Surface energy and mean nearest-neighbour distance of films that contain silicon

The table below gives the calculated surface energy and mean nearest-neighbour distance of 11 films that contain silicon, obtained with PET-OMat-S in UPET 0.3.1.

| crystal | crystal structure | film | surface energy (J/m²) | mean nearest-neighbour distance (Å) |
|---|---|---|---|---|
| Si3GeC4(010) | Cm | 7.1 Å | 1.0 | 1.7378 |
| SiC(11-20) | P-6m2 | 9.3 Å | 2.1 | 1.7141 |
| CoNiSiGe(010) | Pmn2_1 | 10.7 Å | 1.9 | 2.3201 |
| CoNiSi2(001) | P2_1 | 8.8 Å | 1.2 | 2.3102 |
| TiNiSi(001) | Pnma | 13.9 Å | 2.4 | 2.3908 |
| Ni7RuSi4(100) | C2/m | 5.1 Å | 1.9 | 2.2759 |
| YTaBe2Si2(11-20) | P-3m1 | 5.6 Å | 1.6 | 2.3961 |
| CoCuSi4(11-20) | R-3m | 3.8 Å | 1.2 | 2.3304 |
| HfTiMo2Si4(100) | C2/m | 18.8 Å | 2.0 | 2.5074 |
| PtSi(001) | Pnma | 11.9 Å | 1.4 | 2.4327 |
| CeAlSi(110) | I4_1md | 4.4 Å | 0.9 | 2.6615 |

TiNiSi(001) has the highest surface energy in the table (2.4 J/m²), and CeAlSi(110) the lowest surface energy (0.9 J/m²). The mean nearest-neighbour distance and the surface energy do not appear to be related here in any clear way. The mean nearest-neighbour distance hardly separates CoNiSiGe(010) (2.3201 Å) from CoNiSi2(001) (2.3102 Å), yet their surface energies are 1.9 J/m² and 1.2 J/m².